We list below the density of states near the Fermi level, mean nearest-neighbour distance and density of 8 crystals that contain titanium. None of these numbers is measured: all come from PBEsol calculations run in VASP 6.6.1.

| crystal | DOS within 0.2 eV of the Fermi level (states/eV per atom) | mean nearest-neighbour distance (Å) | density (g/cm³) |
|---|---|---|---|
| Ti3V3Si2Ge (P-62m) | 1.02 | 2.5103 | 5.469 |
| TiPt4Si3 (Pm) | 0.35 | 2.4121 | 12.306 |
| YTiGe (P4/nmm) | 1.07 | 2.7947 | 5.700 |
| TiCo2Cu (P3m1) | 0.95 | 2.4622 | 8.031 |
| TiZnPd2 (Heusler) | 0.77 | 2.6575 | 9.370 |
| TiTa2NbN4 (P2/m) | 0.43 | 2.1552 | 11.340 |
| LaScTiBiO6 (R3) | 0.31 | 2.0764 | 7.126 |
| Ti3GeSnC3 (P4/mmm) | 0.27 | 2.2485 | 6.160 |

On the whole, the mean nearest-neighbour distance is larger where the density of states near the Fermi level is higher, although this is a tendency and not a strict rule. Ti3V3Si2Ge and TiZnPd2 go against this. Although Ti3V3Si2Ge has the higher density of states near the Fermi level of the two (1.02 states/eV per atom and 0.77 states/eV per atom), its mean nearest-neighbour distance of 2.5103 Å is smaller than the 2.6575 Å of TiZnPd2. The mean nearest-neighbour distance is largest for YTiGe, at 2.7947 Å, and smallest for LaScTiBiO6, at 2.0764 Å.